The table lists 11 crystals that contain niobium together with their density, formation energy and mean nearest-neighbour distance, calculated with r2SCAN in the unnamed code. No calculation enters the mean atomic mass, which is given by the formula of each crystal.

```
crystal,structure,density (g/cm³),formation energy (eV/atom),mean atomic mass (u),mean nearest-neighbour distance (Å)
TiTa8NbMo2,P-1,14.06,-0.052,148.36,2.76
Zr2HfTaNb2N6,P3m1,9.96,-1.507,67.65,2.22
HfTiNbWO8,Pm,7.58,-2.893,52.59,1.99
Sr2NbPbO6,P4/mmm,6.44,-2.491,57.13,2.21
TaNbC2,Imma,11.06,-0.717,74.47,2.23
Ta3NbSe8,C2/m,7.82,-0.749,105.63,2.55
ZrHfTa4Nb6N12,Cm,11.00,-1.374,71.63,2.20
TiNbO4,Cm,4.48,-3.001,34.13,1.91
Ba2YNbO6,Fm-3m,6.06,-3.400,55.25,2.22
Ta3Nb2VN6,P3,10.81,-1.300,71.97,2.07
TaNb4Mo5,P4/mmm,10.29,-0.145,103.23,2.79
```

- The mean nearest-neighbour distance ranges from 1.91 Å for TiNbO4 to 2.79 Å for TaNb4Mo5.
- The mean atomic mass and the mean nearest-neighbour distance tend to rise together across the table.
- The tendency does not hold for Ta3Nb2VN6 and Ba2YNbO6. With a mean atomic mass of 71.97 u, Ta3Nb2VN6 exceeds Ba2YNbO6 (55.25 u), but the mean nearest-neighbour distance of Ta3Nb2VN6, 2.07 Å, is smaller than that of Ba2YNbO6, 2.22 Å.